### A table of crystals that contain zinc with their Young's modulus and minimum direct gap

The following table collects the Young's modulus and minimum direct gap for 17 crystals that contain zinc. Every entry comes from a calculation with r2SCAN in the unnamed code. As always with such calculations, they do not show whether all of these crystals can be made, and some have only been studied on paper.

<table>
<tr><th>crystal</th><th>structure</th><th>Young's modulus (GPa)</th><th>minimum direct gap (eV)</th></tr>
<tr><td>Mg5ZnO6</td><td>P4/mmm</td><td>297.88</td><td>4.554</td></tr>
<tr><td>MgZnO2</td><td>P4/mmm</td><td>259.33</td><td>3.699</td></tr>
<tr><td>MgZn2S3</td><td>P3m1</td><td>76.36</td><td>2.905</td></tr>
<tr><td>ZnS</td><td>P6_3mc</td><td>92.85</td><td>2.721</td></tr>
<tr><td>MgZnO2</td><td>Pmn2_1</td><td>125.48</td><td>2.392</td></tr>
<tr><td>Zn5CdS6</td><td>P3m1</td><td>80.25</td><td>2.178</td></tr>
<tr><td>ZnSnO3</td><td>R3c</td><td>220.88</td><td>1.999</td></tr>
<tr><td>ZnIn2O4</td><td>spinel</td><td>169.85</td><td>1.936</td></tr>
<tr><td>Zn4TeSe2S</td><td>I-42m</td><td>77.85</td><td>1.884</td></tr>
<tr><td>ZnTe</td><td>R3m</td><td>64.08</td><td>1.812</td></tr>
<tr><td>Zn2CdTe3</td><td>P6_3mc</td><td>51.72</td><td>1.371</td></tr>
<tr><td>ZnCdTe2</td><td>Cm</td><td>49.10</td><td>1.368</td></tr>
<tr><td>ZnCd3Se4</td><td>P-43m</td><td>48.47</td><td>1.185</td></tr>
<tr><td>MgZn5Te5S</td><td>P3m1</td><td>56.47</td><td>1.075</td></tr>
<tr><td>Zn2Cd3Hg3Se8</td><td>Cmm2</td><td>46.92</td><td>0.485</td></tr>
<tr><td>ZnCdO2</td><td>P-4m2</td><td>70.84</td><td>0.370</td></tr>
<tr><td>Cu2ZnSnS4</td><td>I-42m</td><td>84.10</td><td>0.334</td></tr>
</table>

The Young's modulus ranges from 46.92 GPa for Zn2Cd3Hg3Se8 up to 297.88 GPa for Mg5ZnO6. Comparing the columns, crystals with a larger minimum direct gap mostly have a higher Young's modulus as well. An exception appears with Zn2CdTe3 and Cu2ZnSnS4. Although Zn2CdTe3 has the larger minimum direct gap (1.371 eV against 0.334 eV), its Young's modulus of 51.72 GPa is lower than the 84.10 GPa of Cu2ZnSnS4. Among the crystals, 6 contain oxygen. Their Young's modulus averages 190.71 GPa, and that of the other crystals averages 66.20 GPa.